Calculated mean nearest-neighbour distance, formation energy and density of states near the Fermi level of crystals that contain platinum

For 16 crystals that contain platinum, the mean nearest-neighbour distance, formation energy and density of states near the Fermi level given below were calculated with PBEsol in VASP 6.6.1. Unlike the other columns, the mean atomic mass comes from the formula, not from the calculations.

```
crystal      structure  mean atomic mass (u)  mean nearest-neighbour distance (Å)  formation energy (eV/atom)  DOS within 0.2 eV of the Fermi level (states/eV per atom)
NiPtRu2           Pmmm                113.98                                2.525                        0.11                                                       1.43
CoNiPdPt          P2/m                104.78                                2.593                        0.03                                                       1.33
FeNi3PtIr3       P-4m2                125.46                                2.545                       -0.01                                                       1.16
Fe3NiPt           P4mm                 84.26                                2.495                       -0.04                                                       0.87
Ni3PtMo4        P4/mmm                 94.37                                2.617                       -0.09                                                       0.89
Mn3Pt2Mo3        P-6m2                105.35                                2.567                       -0.10                                                       0.97
LiPdPt6         P4/mmm                160.48                                2.701                       -0.21                                                       1.02
PtTe         NiAs type                161.34                                2.786                       -0.21                                                       0.55
PdPt6Si2         P-62m                148.12                                2.486                       -0.29                                                       0.73
PdPtP            P-62m                110.82                                2.367                       -0.40                                                       0.57
PdPtRuSi3         P4mm                 81.14                                2.574                       -0.43                                                       0.40
Ni3PdPt2Si2         Pm                 91.10                                2.378                       -0.53                                                       0.50
Pt6Si2Ge           P-6                144.36                                2.459                       -0.58                                                       0.20
Ni5PtSi3          Amm2                 63.64                                2.287                       -0.61                                                       0.27
Co2PdPtSi4          Pm                 66.46                                2.293                       -0.69                                                       0.27
Al6NiPt3          P3m1                 80.58                                2.493                       -0.90                                                       0.19
```

Ordered by formation energy, the crystals fall roughly into the same order of density of states near the Fermi level. One departure from this trend concerns Fe3NiPt and LiPdPt6. Although the formation energy of Fe3NiPt is higher (-0.04 eV/atom versus -0.21 eV/atom), its density of states near the Fermi level is lower (0.87 states/eV per atom versus 1.02 states/eV per atom).